### Crystals that contain oxygen: volume per atom, band gap and effective electron mass

What this table holds is the volume per atom, band gap and effective electron mass of 9 crystals that contain oxygen. None of it is measured: every value comes from PBEsol calculations run in VASP. The band gaps from PBEsol are usually on the small side compared with measured ones.

```
crystal      structure  volume per atom (Å³)  band gap (eV)  electron mass (mₑ)
ScGa3Cu4O8       P-3m1                 11.36           0.96                0.50
KNaLi6Pb2O8         P1                 11.99           1.54                0.42
HfIn2SiO7           Cm                 13.52           2.72                0.41
Ca2Ga2HgO6        R-3m                 16.11           0.63                0.22
Mg3CdO4          P-4m2                 12.91           1.70                0.30
Mg6SiO8         P6_3mc                 13.86           0.59                0.29
Na3ClO           Pm-3m                 18.01           2.07                0.35
CaCo2O4           Pnma                  9.17           0.38                1.48
Sc3InSi4O14         C2                 11.65           4.04                0.65
```

Of all the crystals here, the volume per atom is largest for Na3ClO (18.01 Å³) and smallest for CaCo2O4 (9.17 Å³). If you sort by effective electron mass, the volumes per atom tend to drop as you go, so a larger effective electron mass mostly goes with a smaller volume per atom. The tendency does not hold for every pair. Na3ClO has the larger effective electron mass (0.35 mₑ against 0.29 mₑ for Mg6SiO8), yet its volume per atom of 18.01 Å³ is larger than that of Mg6SiO8, at 13.86 Å³.